### The mean nearest-neighbour distance and band gap of crystals of three elements

The table below collects the mean nearest-neighbour distance and band gap of 9 crystals of three elements, all of them calculated with HSE06+D3 in VASP.

```
crystal	mean nearest-neighbour distance (Å)	band gap (eV)
Sb2Te2Se (P-1)	2.91	0.42
In2TeSe (P-6m2)	2.74	0.72
Te6H2C7 (P-1)	1.57	1.06
In8Se7S (R3m)	2.61	1.24
WMoSe4 (P-6m2)	2.51	1.50
AlIn3Se4 (Cm)	2.55	1.59
Cu2GeCl6 (R-3)	2.26	2.10
H27C17S (P-1)	1.13	3.56
CaCl2O4 (Ccce)	1.68	4.59
```

Among these crystals the mean nearest-neighbour distance is largest for Sb2Te2Se, at 2.91 Å, and smallest for H27C17S, at 1.13 Å. Comparing the band gap with the mean nearest-neighbour distance, one finds that a larger band gap goes with a smaller mean nearest-neighbour distance in most of the table. The tendency does not hold everywhere. Compared with Te6H2C7, AlIn3Se4 has the larger band gap (1.59 eV against 1.06 eV) but a mean nearest-neighbour distance that is larger, 2.55 Å against 1.57 Å.